**Crystals of space group Cmmm that contain nitrogen: lattice parameter a, density and lattice parameter b**

Here we collect 6 crystals of space group Cmmm that contain nitrogen. For each one the table gives the lattice parameter a, density and lattice parameter b, calculated with WC using SIESTA.

| crystal | a (Å) | density (g/cm³) | b (Å) |
|---|---|---|---|
| ZrNb7N8 | 6.25 | 8.2 | 17.73 |
| HfNb7N8 | 6.24 | 9.0 | 17.74 |
| TiNb7N8 | 6.20 | 8.0 | 17.57 |
| ZrNb5N6 | 4.42 | 8.2 | 13.30 |
| HfNb5N6 | 4.40 | 9.3 | 13.30 |
| TiNb5N6 | 4.36 | 7.9 | 13.12 |

Crystals with a larger lattice parameter b tend to have a larger lattice parameter a as well, though not in every case. Not every pair follows this. For HfNb7N8 the lattice parameter b is 17.74 Å and the lattice parameter a is 6.24 Å. For ZrNb7N8 they are 17.73 Å and 6.25 Å. So the larger lattice parameter b here comes with the smaller lattice parameter a. The lattice parameter a ranges from 4.36 Å for TiNb5N6 up to 6.25 Å for ZrNb7N8. The series TiNb7N8 6.20 Å, ZrNb7N8 6.25 Å, HfNb7N8 6.24 Å shows that the lattice parameter a does not follow the group in a simple way.